## Properties of crystals of space group I-42d: longitudinal speed of sound and volume per atom

Calculations with MACE-MPA-0 in MACE 0.3.16 supplied the longitudinal speed of sound and volume per atom shown below for 15 crystals of space group I-42d.

```
crystal   longitudinal speed of sound (km/s)  volume per atom (Å³)
SnO2                                   3.083                 22.94
La4Sn2Pb                               3.094                 33.90
ZnSnSb2                                3.461                 32.19
CdSnAs2                                3.518                 29.38
ZnCdSe2                                3.694                 26.76
Ga2GeSe                                3.756                 24.66
ZnSnAs2                                4.189                 26.21
MgGeAs2                                4.553                 25.64
Zn2GeO4                                5.742                 12.65
Si2PbN4                                5.879                 12.17
Ge2SnN4                                6.543                 12.91
Si2GeC                                 6.550                 15.06
BeCuO2                                 6.732                  8.99
TiZnN2                                 6.858                 12.31
BeGeN2                                 9.001                  9.46
```

The longitudinal speed of sound ranges from 3.083 km/s for SnO2 to 9.001 km/s for BeGeN2. As a rule, though not without exceptions, the crystals whose volume per atom is larger have the lower longitudinal speed of sound. The tendency does not hold for ZnCdSe2 and SnO2. With a volume per atom of 26.76 Å³, ZnCdSe2 exceeds SnO2 (22.94 Å³), while its longitudinal speed of sound of 3.694 km/s is higher than the 3.083 km/s of SnO2. Among the entries, 4 crystals contain nitrogen. Their mean longitudinal speed of sound is 7.070 km/s, while that of the others is 4.397 km/s.